Films that contain nitrogen: surface energy and minimum direct gap

I calculated the surface energy and minimum direct gap of 8 films that contain nitrogen with PBEsol in Quantum ESPRESSO 7.5, and the results are in the table below.

```
crystal,crystal structure,film,surface energy (J/m²),minimum direct gap (eV)
Ca2IN(11-20),R-3m,3.8 Å,0.44,1.437
Sr3GaN3(0001),P6_3/m,8.1 Å,0.56,0.810
BaSrNF(11-20),R3m,7.7 Å,0.66,0.740
YIn2N3(010),Immm,4.8 Å,0.90,0.505
ScGaN2(100),Pmn2_1,10.0 Å,1.42,2.474
ScAl2Ga3N6(10-10),P31m,14.5 Å,2.07,2.329
GaAlN2(100),Pmn2_1,7.9 Å,2.14,2.230
BN(110),zinc blende,7.6 Å,3.19,2.987
```

On the whole, the surface energy tends to be higher where the minimum direct gap is larger. This does not hold for Ca2IN(11-20) and YIn2N3(010). Although Ca2IN(11-20) has a larger minimum direct gap, 1.437 eV against 0.505 eV, its surface energy of 0.44 J/m² is lower than the 0.90 J/m² of YIn2N3(010). ScGaN2(100) and GaAlN2(100) go against the tendency as well: ScGaN2(100) has the larger minimum direct gap (2.474 eV against 2.230 eV), yet its surface energy of 1.42 J/m² is lower than the 2.14 J/m² of GaAlN2(100). The minimum direct gap ranges from 0.505 eV for YIn2N3(010) to 2.987 eV for BN(110).